**Films with (001) faces: mean nearest-neighbour distance and surface energy**

Below are 9 films with (001) faces. For each one the table gives the mean nearest-neighbour distance and surface energy, as calculated with PET-OMat-S in UPET.

| crystal | crystal structure | film | mean nearest-neighbour distance (Å) | surface energy (J/m²) |
|---|---|---|---|---|
| BaSe(001) | rock salt | 16.4 Å | 3.30 | 0.29 |
| Al9Pt2(001) | P2_1/c | 4.4 Å | 2.48 | 1.24 |
| PdSe2(001) | Pa-3 | 12.5 Å | 2.48 | 0.20 |
| LaLuO3(001) | Pnma | 11.6 Å | 2.21 | 1.11 |
| Pd(001) | fcc | 17.6 Å | 2.78 | 1.48 |
| BaPtAs(001) | P2_13 | 6.8 Å | 2.69 | 0.56 |
| MgO(001) | rock salt | 4.2 Å | 2.13 | 0.89 |
| La(001) | fcc | 12.8 Å | 3.65 | 0.59 |
| Al3Ru2(001) | I4/mmm | 7.1 Å | 2.54 | 1.21 |

For these crystals, surface energy and mean nearest-neighbour distance do not follow each other in any clear way.